Results for crystals that contain tungsten: calculated volume per atom and density

Calculations with PET-MAD-S 1.6 in UPET provided the volume per atom and density of 16 crystals that contain tungsten, which are presented in the following table. It should be added that the mean atomic mass follows from the formula alone and is not an outcome of the calculations.

\begin{tabular}{lrrrr}
\hline
crystal & structure & mean atomic mass (u) & volume per atom (Å³) & density (g/cm³) \\
\hline
Ti2WMoSi4 & Pmm2 & 61 & 14.516 & 6.98 \\
Ta3WC4 & Pm-3m & 97 & 10.882 & 14.78 \\
TaWCN & Pmm2 & 98 & 10.698 & 15.16 \\
Al2WMo & C2/m & 83 & 15.156 & 9.14 \\
RbW2O6 & Fd-3m & 61 & 15.152 & 6.69 \\
Ti3WCN & Imm2 & 59 & 12.589 & 7.77 \\
WMo2C3 & P-6m2 & 69 & 10.459 & 10.90 \\
NbW & CsCl type & 138 & 17.035 & 13.49 \\
TiWMoC2 & R3m & 70 & 11.638 & 10.04 \\
Cr2WTeO12 & P4 & 38 & 12.192 & 5.17 \\
TaWC2 & R-3m & 97 & 10.700 & 15.08 \\
NbWC2 & R-3m & 75 & 10.821 & 11.54 \\
Ta2WC3 & C2/m & 97 & 10.841 & 14.85 \\
TaW & R-3m & 182 & 17.427 & 17.38 \\
W2Mo3 & Fmmm & 131 & 15.879 & 13.71 \\
ZrWC & Ima2 & 96 & 13.341 & 11.91 \\
\hline
\end{tabular}

The data suggest a general tendency: where the density is higher, the mean atomic mass is usually higher too. One departure from the trend concerns TaWC2 and NbW. With 15.08 g/cm³ against 13.49 g/cm³, TaWC2 has the higher density, but its mean atomic mass (97 u) is lower than that of NbW (138 u). Of the two, NbW is less dense even though its atoms are heavier. The reason is the volume per atom, 17.035 Å³ for NbW and 10.700 Å³ for TaWC2. Taking separately the 5 crystals that contain tantalum, one finds a mean density of 15.45 g/cm³ for them and of 9.76 g/cm³ for the rest. TaW shows the highest density in the set, 17.38 g/cm³, while the lowest density, 5.17 g/cm³, is found for Cr2WTeO12.

Calculations of this kind do not establish whether all of these crystals can be made, and some of them exist only on paper.